This table collects calculated values of work function, mean nearest-neighbour distance and in-plane Young's modulus for 6 single layers that contain selenium. The calculations used PBEsol as implemented in VASP 6.6.1.

```
crystal  work function (eV)  mean nearest-neighbour distance (Å)  in-plane Young's modulus (N/m)
GeSe2                  5.55                                 2.55                            50.0
InSbSe3                5.42                                 2.76                            58.1
VSeS                   5.20                                 2.36                            89.1
TiSe2                  5.35                                 2.53                            61.9
GeSeS                  5.68                                 2.46                            49.1
W2Se3S                 5.08                                 2.46                           130.8
```

Of all crystals in the table, GeSeS has the largest work function, at 5.68 eV. The smallest work function belongs to W2Se3S, at 5.08 eV. Sorted by work function, the crystals stand in exactly the reverse order of that by in-plane Young's modulus.